# Table of mean nearest-neighbour distance and density of states near the Fermi level across films with (100) faces

Using r2SCAN in the unnamed plane-wave code, we computed the mean nearest-neighbour distance and density of states near the Fermi level of 11 films with (100) faces. The table summarizes what came out.

| crystal | crystal structure | film | mean nearest-neighbour distance (Å) | DOS within 0.2 eV of the Fermi level (states/eV per atom) |
|---|---|---|---|---|
| Sc5GeTe4(100) | I4/m | 4.6 Å | 2.7671 | 0.681 |
| LaPd2Sb2(100) | P4/nmm | 4.6 Å | 2.7362 | 0.520 |
| TaAl3(100) | I4/mmm | 11.5 Å | 2.6965 | 0.374 |
| Cu3Ag3Sb2(100) | – | 9 Å, Ag at the surface | 2.6408 | 0.198 |
| Pt3W(100) | I4/mmm | 3.9 Å | 2.5853 | 0.766 |
| ScMnGa2Ni4(100) | – | 8 Å, Sc at the surface | 2.4691 | 0.550 |
| AlCu(100) | C2/m | 4.0 Å | 2.4163 | 0.421 |
| NiSi(100) | Pmmn | 4.4 Å | 2.2920 | 0.317 |
| VMoC(100) | I-4m2 | 6.2 Å | 2.0214 | 0.842 |
| LiTiO2(100) | I4_1/amd | 8.1 Å | 1.9771 | 0.247 |
| TaMoO4(100) | Cmmm | 3.5 Å | 1.9529 | 0.688 |

Of the crystals listed, VMoC(100) has the highest density of states near the Fermi level (0.842 states/eV per atom) and Cu3Ag3Sb2(100) has the lowest density of states near the Fermi level (0.198 states/eV per atom). The mean nearest-neighbour distance and the density of states near the Fermi level of these crystals do not follow each other in any clear way. Although the mean nearest-neighbour distance of LiTiO2(100) (1.9771 Å) almost matches that of TaMoO4(100) (1.9529 Å), the density of states near the Fermi level does not: 0.247 states/eV per atom against 0.688 states/eV per atom.